Density and volume per atom of crystals of space group P4/mmm

The density and volume per atom of 18 crystals of space group P4/mmm were calculated with MACE-MPA-0 in MACE 0.3.16 and are gathered in the table that follows. The mean atomic mass in the table is not a calculated result but follows directly from the chemical formula.

| crystal | mean atomic mass (u) | density (g/cm³) | volume per atom (Å³) |
|---|---|---|---|
| TiWCN | 64.4 | 10.801 | 9.9 |
| La2VAlO6 | 45.2 | 6.394 | 11.7 |
| Mn6GeSnC2 | 54.5 | 7.581 | 11.9 |
| KScRu2O6 | 38.2 | 5.246 | 12.1 |
| CaMgO2 | 24.1 | 3.299 | 12.1 |
| Ca2ScNbO6 | 31.4 | 3.925 | 13.3 |
| HfSn3O6 | 63.1 | 7.509 | 13.9 |
| HfCo2Ge | 92.2 | 10.950 | 14.0 |
| Mg2Cd2SO3 | 44.2 | 5.242 | 14.0 |
| MnFePt2 | 125.2 | 14.491 | 14.4 |
| TiFePd6 | 92.8 | 10.242 | 15.0 |
| ScCrGa2 | 59.1 | 5.921 | 16.6 |
| Al2Rh | 52.3 | 5.153 | 16.8 |
| Sr2LaBiO6 | 61.9 | 5.892 | 17.4 |
| Li2MgHg | 59.7 | 5.296 | 18.7 |
| InAu6Sn | 176.9 | 15.213 | 19.3 |
| KNa2AuO | 59.6 | 4.232 | 23.4 |
| CdPb | 159.8 | 9.555 | 27.8 |

On the whole, the mean atomic mass follows the density. Where the density is higher, the mean atomic mass is usually higher too. Not every pair follows it, however. For La2VAlO6 the density is 6.394 g/cm³ and for KNa2AuO it is 4.232 g/cm³, so La2VAlO6 has the higher density, but its mean atomic mass of 45.2 u is lower than the 59.6 u found for KNa2AuO. Since density is mean atomic mass over volume per atom, the larger volume per atom of KNa2AuO, 23.4 Å³ compared with 11.7 Å³ in La2VAlO6, outweighs its heavier atoms and makes it the less dense crystal. No crystal here exceeds InAu6Sn in density, and none falls below CaMgO2, whose value of 3.299 g/cm³ compares with 15.213 g/cm³ for InAu6Sn.